The table below lists bulk modulus and band gap for 12 crystals that contain zinc, calculated with HSE06 in the unnamed code.

| crystal | structure | bulk modulus (GPa) | band gap (eV) |
|---|---|---|---|
| ZnAl2Te4 | P-42m | 36 | 2.346 |
| MgZn7Si4 | P-43m | 73 | 0.000 |
| HfZn3Ga3 | R-3m | 81 | 0.000 |
| HfZn3Al3 | R-3m | 83 | 0.000 |
| ScZnAu6 | P4/mmm | 130 | 0.000 |
| ZnSiSbAs | I2_12_12_1 | 64 | 1.061 |
| ZnAlGaSiAs4 | I-4 | 75 | 1.931 |
| Zn2SeO | P-4m2 | 92 | 1.456 |
| ZnSnO3 | R3c | 196 | 3.196 |
| MgZnSi2Sb2As2 | C2 | 59 | 1.123 |
| Mg3ZnSi2 | Pn-3m | 60 | 0.000 |
| ZnS | R3m | 75 | 3.325 |

Bulk modulus is highest for ZnSnO3 (196 GPa) and lowest for ZnAl2Te4 (36 GPa). Knowing band gap gives no clear indication of bulk modulus for these crystals.